**The effective electron mass, effective hole mass and volume per atom of crystals that contain mercury**

For 15 crystals that contain mercury, the effective electron mass, effective hole mass and volume per atom were calculated with PBEsol using VASP, and the results are collected in the following table.

| crystal | structure | electron mass (mₑ) | hole mass (mₑ) | volume per atom (Å³) |
|---|---|---|---|---|
| TiHgO3 | R-3c | 0.417 | 3.52 | 11.368 |
| Li2HgSiTeSe3 | P1 | 0.154 | 0.70 | 25.432 |
| MgCdHg4Se6 | C2 | 0.560 | 0.60 | 24.870 |
| ZnHgSnTe3 | Cm | 0.322 | 0.47 | 33.296 |
| Lu4MgHgS8 | F-43m | 0.184 | 0.43 | 23.258 |
| Ga2HgS4 | Ama2 | 0.205 | 0.39 | 22.353 |
| Zn4HgSe2S3 | R3m | 0.102 | 0.32 | 21.677 |
| Zn2HgS3 | R3m | 0.104 | 0.31 | 21.180 |
| Zn2HgS3 | I-4m2 | 0.107 | 0.25 | 21.147 |
| Zn2HgSeS2 | Imm2 | 0.075 | 0.18 | 22.197 |
| MgCdHgTe3 | Imm2 | 0.059 | 0.16 | 34.071 |
| ZnHgS2 | P6_3mc | 0.060 | 0.16 | 22.207 |
| ZnCd2Hg2S5 | Imm2 | 0.060 | 0.15 | 23.864 |
| ZnHgS2 | R3m | 0.057 | 0.15 | 22.208 |
| Cd7HgSe8 | Cm | 0.035 | 0.11 | 28.353 |

Among all entries, the largest effective electron mass is found for MgCdHg4Se6 and the smallest effective electron mass for Cd7HgSe8, with values of 0.560 mₑ and 0.035 mₑ respectively. Sorting the crystals by effective hole mass reveals a general tendency for the effective electron mass to be larger where the effective hole mass is larger. A counterexample is provided by Li2HgSiTeSe3, whose effective hole mass of 0.70 mₑ is larger than the 0.47 mₑ of ZnHgSnTe3, while its effective electron mass of 0.154 mₑ is smaller than that of ZnHgSnTe3, which is 0.322 mₑ. Separating the table into the 9 crystals that contain sulfur and the rest gives mean values of the effective electron mass of 0.106 mₑ and 0.258 mₑ respectively.